Computed mean nearest-neighbour distance, density and band gap for crystals of space group P6_3mc that contain sulfur

Using PBE in VASP, we calculated the mean nearest-neighbour distance, density and band gap of 13 crystals of space group P6_3mc that contain sulfur, and the results are collected in the table below. The mean atomic mass needs no calculation of this kind, as it follows from the formula alone.

```
crystal,mean nearest-neighbour distance (Å),density (g/cm³),band gap (eV),mean atomic mass (u)
TaAgS2,2.47,8.0,0.0,88.23
TaCuS2,2.31,7.8,0.0,77.15
Hg2SeS,2.63,7.4,0.0,128.05
Cd2HgS3,2.58,5.5,0.4,86.93
Cd2SeS,2.60,5.0,0.7,83.96
Zn2SeS,2.39,4.6,1.4,60.45
CdS,2.57,4.6,1.1,72.23
CuS,2.26,4.5,0.0,47.80
ZnS,2.36,4.0,2.0,48.72
MgCd2S3,2.52,3.8,1.6,57.55
SrSnS3,2.64,3.8,0.2,60.50
CdHSCl,2.04,3.4,2.5,45.23
K6ZnS4,2.84,2.2,2.0,38.93
```

The series Zn2SeS 1.4 eV, Cd2SeS 0.7 eV, Hg2SeS 0.0 eV shows the band gap decreasing steadily as one element is swapped for the next one down its group. A larger band gap tends to go with a lower density in this table. The trend is not without exceptions. The band gap of Zn2SeS is larger than that of SrSnS3, 1.4 eV compared with 0.2 eV, but the density of Zn2SeS is higher: 4.6 g/cm³ against 3.8 g/cm³. Those 3 crystals that contain zinc come out at 1.8 eV for the mean band gap, and the remaining crystals at 0.7 eV. With PBE, calculated band gaps tend to come out smaller than those found by measurement. PBE usually gives volumes slightly larger than measured ones, and so densities that are slightly too low.